### Calculated volume per atom and effective hole mass of crystals that contain bromine

Here we compare 6 crystals that contain bromine in terms of their volume per atom and effective hole mass. The values were computed with revPBE+D3(BJ), using CP2K 2026.2.

| crystal | volume per atom (Å³) | hole mass (mₑ) |
|---|---|---|
| Rb2SnPbBr6 (P4/mmm) | 40.6 | 0.093 |
| TlPbBr3 (cubic perovskite) | 40.2 | 0.124 |
| CsAuBr3 (I4/mmm) | 34.8 | 0.161 |
| Cs2Li2Br3Cl (P4mm) | 32.7 | 0.900 |
| SrHgPBr (Pmm2) | 28.5 | 0.904 |
| Ca4SbBr2N (I-4m2) | 25.8 | 0.924 |

Here the volume per atom and the effective hole mass rank the crystals in precisely opposite orders. In this set, no crystal exceeds Ca4SbBr2N in effective hole mass (0.924 mₑ), and none falls below Rb2SnPbBr6 (0.093 mₑ).